## Minimum direct gaps of crystals that contain selenium

Using VASP 6.6.1, the minimum direct gaps were calculated at the HSEsol level for 17 crystals that contain selenium, and the values are summarised in the following table. Prior to these calculations, all structures were relaxed with PBEsol. The column for mean atomic mass requires no calculation, since it is fixed by the formula of each crystal.

\begin{tabular}{lrr}
\hline
crystal & minimum direct gap (eV) & mean atomic mass (u) \\
\hline
Pb2SeS (P4/mmm) & 0.534 & 131.36 \\
Pb8Se5S3 (P2/m) & 0.555 & 134.29 \\
ZnHgTeSe (Pmm2) & 0.567 & 118.14 \\
InCuSe2 (I-42d) & 0.665 & 84.08 \\
ZnCdTeSe (P3m1) & 0.680 & 96.09 \\
Cd2TeSe (R3m) & 0.965 & 107.85 \\
Sc2GaInSe6 (R3) & 1.234 & 74.83 \\
Cd2TeSe (P-4m2) & 1.240 & 107.85 \\
ScSbSe3 (Cc) & 1.267 & 80.73 \\
ZnCdTeSe (Pmm2) & 1.464 & 96.09 \\
Cd6Se5S (P3m1) & 1.517 & 91.78 \\
ZnSe2 (Pa-3) & 1.756 & 74.44 \\
ZnPbSeS (P3m1) & 2.012 & 95.90 \\
MnSe (NiAs type) & 2.317 & 66.95 \\
LaCuSeO (P4/nmm) & 2.666 & 74.36 \\
Sr2SeS (P4/mmm) & 3.064 & 71.57 \\
LiCoSeO (R3m) & 3.249 & 40.21 \\
\hline
\end{tabular}

LiCoSeO shows the largest minimum direct gap (3.249 eV) and Pb2SeS the smallest (0.534 eV). The minimum direct gap broadly decreases as the mean atomic mass increases across the table.

Cd2TeSe (P-4m2) and InCuSe2 depart from this pattern: with 107.85 u against 84.08 u, Cd2TeSe (P-4m2) has the higher mean atomic mass, yet its minimum direct gap of 1.240 eV is larger than the 0.665 eV found for InCuSe2. A further exception is ZnPbSeS: its mean atomic mass of 95.90 u is higher than that of Sc2GaInSe6 (74.83 u), yet its minimum direct gap, 2.012 eV, is larger than the 1.234 eV found for Sc2GaInSe6. ZnCdTeSe (P3m1) and ZnPbSeS have almost the same mean atomic mass (96.09 u and 95.90 u) but clearly different values of the minimum direct gap (0.680 eV and 2.012 eV).